### A look at sheets that contain selenium through their minimum direct gap, energy above the bulk and layer spacing

For 9 sheets that contain selenium, we calculated the minimum direct gap, energy above the bulk and layer spacing with PBEsol+D3, using SIESTA. The results are collected in the table that follows.

\begin{tabular}{lrrrr}
\hline
crystal & form & minimum direct gap (eV) & energy above the bulk (J/m²) & layer spacing (Å) \\
\hline
SnSe2 & 2 layers & 0.9 & 0.42 & 5.8761 \\
ZnSnSe2 & 2 layers & 0.8 & 0.61 & 7.6304 \\
Ga4SeS3 & 2 layers & 2.0 & 0.39 & 7.6646 \\
Al2SeS & 2 layers & 2.4 & 0.32 & 7.9731 \\
Ga2TeSe & 3 layers & 0.6 & 0.41 & 8.0309 \\
InSe & 3 layers & 0.9 & 0.40 & 8.2431 \\
In4Se3S & 2 layers & 1.3 & 0.39 & 8.2670 \\
In2TeSe & 2 layers & 0.9 & 0.38 & 8.4868 \\
BiSbSe3 & 2 layers & 0.4 & 0.56 & 9.2810 \\
\hline
\end{tabular}

- Crystals with a larger minimum direct gap tend to have a lower energy above the bulk.
- One exception is Ga4SeS3. Its minimum direct gap of 2.0 eV is larger than the 0.9 eV of In2TeSe, but its energy above the bulk, at 0.39 J/m², is higher than that of In2TeSe, at 0.38 J/m².
- No crystal here exceeds ZnSnSe2 in energy above the bulk, which reaches 0.61 J/m², and none falls below Al2SeS, at 0.32 J/m².
- Of the crystals in the table, 3 contain sulfur. Their mean energy above the bulk is 0.37 J/m², against 0.46 J/m² for the others.